Calculations with HSEsol in the unnamed plane-wave code gave the electron affinity, ionisation energy and minimum direct gap shown here. The set covers 9 films that contain nitrogen. Before these calculations, the geometries were relaxed with PBEsol.

<table>
<tr><th>crystal</th><th>crystal structure</th><th>film</th><th>electron affinity (eV)</th><th>ionisation energy (eV)</th><th>minimum direct gap (eV)</th></tr>
<tr><td>SiGeN2O(100)</td><td>P2_1</td><td>9.6 Å</td><td>3.4</td><td>7.7</td><td>4.496</td></tr>
<tr><td>GaAlN2(11-20)</td><td>R3m</td><td>4.7 Å</td><td>3.6</td><td>6.1</td><td>2.608</td></tr>
<tr><td>InN(10-10)</td><td>wurtzite</td><td>12.3 Å</td><td>4.8</td><td>5.7</td><td>0.871</td></tr>
<tr><td>NaLi2Sc3N3Cl3(010)</td><td>Cm</td><td>5.0 Å</td><td>2.4</td><td>5.5</td><td>3.079</td></tr>
<tr><td>Al2GaInN4(100)</td><td>I-4</td><td>4.6 Å</td><td>3.3</td><td>4.9</td><td>1.672</td></tr>
<tr><td>Sc3AlN4(010)</td><td>C2/m</td><td>7.7 Å</td><td>2.4</td><td>4.0</td><td>1.605</td></tr>
<tr><td>Sc4InN5(100)</td><td>C2/m</td><td>18.4 Å</td><td>3.2</td><td>3.7</td><td>1.087</td></tr>
<tr><td>YScN2(010)</td><td>C2/m</td><td>6.6 Å</td><td>1.6</td><td>3.5</td><td>1.898</td></tr>
<tr><td>Y3AlN4(11-20)</td><td>R-3m</td><td>8.3 Å</td><td>2.0</td><td>3.4</td><td>1.395</td></tr>
</table>

A higher ionisation energy usually goes with a larger electron affinity in this table. Not all pairs follow the trend. SiGeN2O(100) has a higher ionisation energy than InN(10-10) (7.7 eV vs. 5.7 eV). Its electron affinity is smaller, though: 3.4 eV vs. 4.8 eV. Of all entries, InN(10-10) shows the largest electron affinity, 4.8 eV. At the other end is YScN2(010), with 1.6 eV.